### Electron affinity, minimum direct gap and ionisation energy across films that contain silver

The table below lists electron affinity, minimum direct gap and ionisation energy for 8 films that contain silver. These are calculated values, obtained with LDA using SIESTA. The atomic positions and cell shapes were taken from a prior PBEsol relaxation.

| crystal | crystal structure | film | electron affinity (eV) | minimum direct gap (eV) | ionisation energy (eV) |
|---|---|---|---|---|---|
| AgBi2S3Cl(010) | P2_1/m | 9.9 Å | 4.24 | 1.2 | 5.32 |
| Ag2Se(100) | P2_12_12_1 | 4.5 Å | 4.38 | 1.4 | 5.76 |
| AgIrTe4(010) | P2_1/c | 6.6 Å | 4.61 | 0.3 | 4.81 |
| AgI(110) | rock salt | 6.3 Å | 4.80 | 0.4 | 5.06 |
| TaNbAg2O6(11-20) | R-3 | 8.2 Å | 4.64 | 1.6 | 6.29 |
| YAgTe2(100) | P-42_1m | 3.5 Å | 4.29 | 0.8 | 5.00 |
| InAgSeS(11-20) | R3m | 7.7 Å | 4.55 | 1.1 | 5.64 |
| RbHfAgTe3(010) | P2_1/m | 4.2 Å | 3.98 | 1.4 | 5.32 |

Looking at the minimum direct gap, the range runs from 0.3 eV for AgIrTe4(010) up to 1.6 eV for TaNbAg2O6(11-20). In most cases, a crystal whose minimum direct gap is larger also has an ionisation energy that is higher. RbHfAgTe3(010) goes against this. Its minimum direct gap is larger than that of InAgSeS(11-20) (1.4 eV against 1.1 eV), yet its ionisation energy is lower (5.32 eV against 5.64 eV).